# Crystals of space group P1 that contain silicon: volume per atom and density

Below are volume per atom and density of 9 crystals of space group P1 that contain silicon. None of the values is measured. They were computed in VASP with PBEsol. Mean atomic mass comes from the chemical formula, not from the calculations.

| crystal | volume per atom (Å³) | density (g/cm³) | mean atomic mass (u) |
|---|---|---|---|
| Si7Ge9 | 21.47 | 4.1 | 53 |
| NiSi | 11.46 | 6.3 | 43 |
| Si3Ge5 | 21.61 | 4.3 | 56 |
| Ni11Si4 | 10.81 | 7.8 | 51 |
| Si | 20.17 | 2.3 | 28 |
| CaSiH6 | 9.17 | 1.7 | 9 |
| Hf2Si3 | 18.40 | 8.0 | 88 |
| SiGe3 | 21.22 | 4.8 | 61 |
| Hf8Si13 | 17.81 | 8.0 | 85 |

The trend is positive. A higher mean atomic mass usually comes with a higher density. The trend fails for Si7Ge9 and NiSi. By mean atomic mass, Si7Ge9 is ahead: 53 u against 43 u. By density, the result is lower for Si7Ge9: 4.1 g/cm³ against 6.3 g/cm³. Si7Ge9 has the heavier atoms. Yet NiSi is the denser crystal. The atoms of Si7Ge9 occupy 21.47 Å³ each, against 11.46 Å³. Density is mass over volume per atom. The extra volume outweighs the extra mass.